**Crystals of space group Fm-3m: calculated density and band gap**

We calculated the density and band gap of 10 crystals of space group Fm-3m with r2SCAN, using VASP 6.6.1, and collect the results in the table below.

| crystal | density (g/cm³) | band gap (eV) |
|---|---|---|
| Cs3BiBr6 | 3.8 | 3.850 |
| Cs2PdI6 | 4.9 | 0.183 |
| Li2PtCl6 | 3.3 | 1.875 |
| Rb2AgBiF6 | 5.0 | 2.845 |
| HfTiCl6 | 3.0 | 0.000 |
| Sr2TiFeO6 | 5.5 | 0.000 |
| Rb2CoF6 | 3.8 | 0.857 |
| BaCaZr2O6 | 5.2 | 3.793 |
| K2CoF6 | 3.1 | 0.753 |
| Na2CoF6 | 3.3 | 0.525 |

Values of the density span the interval between 3.0 g/cm³, found for HfTiCl6, and 5.5 g/cm³, found for Sr2TiFeO6. The band gap does not follow the density in any clear way across the table. Calculations of this kind do not show whether all of these crystals can be made, and some of them exist only on paper.